## Crystals that contain titanium compared by elastic constant C44, degree of spin polarisation near the Fermi level, transverse speed of sound and maximum atomic spin moment

The following 6 crystals that contain titanium were calculated with r2SCAN, using VASP 6.6.1. For each crystal the table shows the elastic constant C44, degree of spin polarisation near the Fermi level, transverse speed of sound and maximum atomic spin moment.

| crystal | structure | C44 (GPa) | degree of spin polarisation (%) | transverse speed of sound (km/s) | max. spin moment of an atom (μB) |
|---|---|---|---|---|---|
| TiCr3N4 | Pm-3m | 171.7 | 21.0 | 5.76 | 2.8 |
| TiN | WC type | 120.5 | 39.6 | 5.72 | 0.6 |
| TiCo2Sn | Heusler | 113.6 | 98.9 | 3.28 | 1.2 |
| TiCo | CsCl type | 89.6 | 65.8 | 3.63 | 1.4 |
| TiCu | CsCl type | 73.9 | 11.4 | 2.73 | 0.7 |
| HfTiBr6 | Fm-3m | 12.9 | 100.0 | 2.23 | 1.5 |

Crystals with a higher transverse speed of sound mostly have a higher elastic constant C44 as well, though this is a tendency and not a strict rule. TiCo and TiCo2Sn go against this trend. TiCo has the higher transverse speed of sound of the two (3.63 km/s against 3.28 km/s), yet its elastic constant C44 (89.6 GPa) is lower than that of TiCo2Sn (113.6 GPa). Of all the crystals listed, TiCr3N4 has the highest elastic constant C44, at 171.7 GPa. The lowest value belongs to HfTiBr6, at 12.9 GPa.